Calculated band gap and mean nearest-neighbour distance for single layers

Below are 17 single layers. Their band gap and mean nearest-neighbour distance come from calculations with LDA, run in CP2K.

| crystal | band gap (eV) | mean nearest-neighbour distance (Å) |
|---|---|---|
| GeIBr | 2.29 | 2.8458 |
| Sn2Pb2Se5S | 0.00 | 2.6958 |
| B2PN | 1.76 | 1.5483 |
| ZnIn2S4 | 0.00 | 2.4014 |
| HgGeS2 | 0.00 | 2.4518 |
| Ge2Sb4Te6SeS | 0.32 | 2.8585 |
| ZrPbS2F2 | 1.92 | 2.3822 |
| ZrTiSeS3O2 | 0.55 | 2.0548 |
| CuSe | 0.00 | 2.3881 |
| B2SeC | 0.52 | 1.7237 |
| GePbS2 | 1.30 | 2.4664 |
| GePbSe2S2 | 0.00 | 2.5029 |
| AlCl3 | 5.54 | 2.3013 |
| GaIn5S6 | 1.96 | 2.4358 |
| Ga3Sb2N | 0.00 | 2.0682 |
| GaIn3Te4 | 1.45 | 2.6971 |
| ZnSiGe2Te2 | 0.00 | 2.4613 |

The mean nearest-neighbour distance does not follow the band gap in any obvious way. Neither one rises or falls with the other across the table. The largest mean nearest-neighbour distance in this set belongs to Ge2Sb4Te6SeS, and the smallest mean nearest-neighbour distance belongs to B2PN. Their values are 2.8585 Å and 1.5483 Å.